**Crystals that contain oxygen and their formation energy and volume per atom**

This table covers 13 crystals that contain oxygen. It gives their formation energy and volume per atom, calculated with MS-B86bl. The program was VASP 6.6.1. The mass column needs no calculation. The formula fixes it.

```
crystal,structure,formation energy (eV/atom),volume per atom (Å³),mean atomic mass (u)
Y6Al2O,Fm-3m,-0.7894,24.7,67.0
SiSn6O8,F-43m,-1.4419,18.8,57.9
LiNbO3,R3c,-2.4939,10.9,29.6
SiPb6O8,F-43m,-1.3101,20.8,93.3
CaTiO3,R-3,-3.0405,12.5,27.2
SiGe6O8,F-43m,-1.3510,16.9,39.5
SrHfO3,I4/mcm,-3.2919,13.9,62.8
Ba2TiNbO6,Fm-3m,-2.9165,13.5,51.1
Ba2HfTiO6,Fm-3m,-3.1720,13.8,59.7
Pr2SeO2,P-3m1,-3.0719,19.5,78.6
Cu6SiO8,F-43m,-0.4970,15.1,35.8
SrCaTi2O6,R3,-3.0075,13.0,31.9
Ti3SnO8,Immm,-2.5855,11.1,32.5
```

The largest volume per atom belongs to Y6Al2O, at 24.7 Å³. The smallest volume per atom belongs to LiNbO3, at 10.9 Å³. There is a positive tendency. Where the mean atomic mass is higher, the volume per atom is mostly larger too. Not every pair fits. For Ba2HfTiO6 the mean atomic mass is 59.7 u and the volume per atom is 13.8 Å³. For SiGe6O8 they are 39.5 u and 16.9 Å³. The volume per atom of Ba2HfTiO6 is smaller, although its mean atomic mass is higher. The volume per atom increases step by step in SiGe6O8 16.9 Å³, SiSn6O8 18.8 Å³, SiPb6O8 20.8 Å³. Only one element changes, down the group.